**Films with (010) faces that contain germanium compared by mean nearest-neighbour distance and surface energy**

Here are 12 films with (010) faces that contain germanium with their mean nearest-neighbour distance and surface energy. The values come from PET-OMat-S calculations run in UPET.

| crystal | crystal structure | film | mean nearest-neighbour distance (Å) | surface energy (J/m²) |
|---|---|---|---|---|
| CoNiGe2(010) | Pmn2_1 | 16.0 Å | 2.3542 | 1.89 |
| PtGe(010) | Pnma | 5.6 Å | 2.4949 | 1.02 |
| NbW2SiGe5(010) | Cm | 9.3 Å | 2.6257 | 1.55 |
| TiNbGe4(010) | Amm2 | 9.3 Å | 2.6266 | 1.32 |
| Cu2GeS3(010) | Imm2 | 16.5 Å | 2.2433 | 0.28 |
| W3Si4Ge2(010) | Fmm2 | 20.6 Å | 2.5881 | 1.60 |
| TiGe2(010) | Fddd | 6.4 Å | 2.6248 | 1.22 |
| W3Si5Ge(010) | Fmm2 | 20.7 Å | 2.5769 | 2.04 |
| W2Si3Ge(010) | Amm2 | 11.5 Å | 2.5674 | 1.83 |
| Ge2SnTe2Se(010) | Cm | 8.5 Å | 2.7462 | 0.17 |
| NiPtGe2(010) | Pmc2_1 | 18.2 Å | 2.4213 | 1.45 |
| NiPdGe2(010) | P2_1/m | 3.5 Å | 2.3827 | 0.91 |

- The surface energy and the mean nearest-neighbour distance don't appear to be related in any obvious way here.
- The surface energy ranges from 0.17 J/m² for Ge2SnTe2Se(010) up to 2.04 J/m² for W3Si5Ge(010).
- Taking the 4 crystals that contain silicon as one group, their mean surface energy is 1.76 J/m², while the other crystals average 1.03 J/m².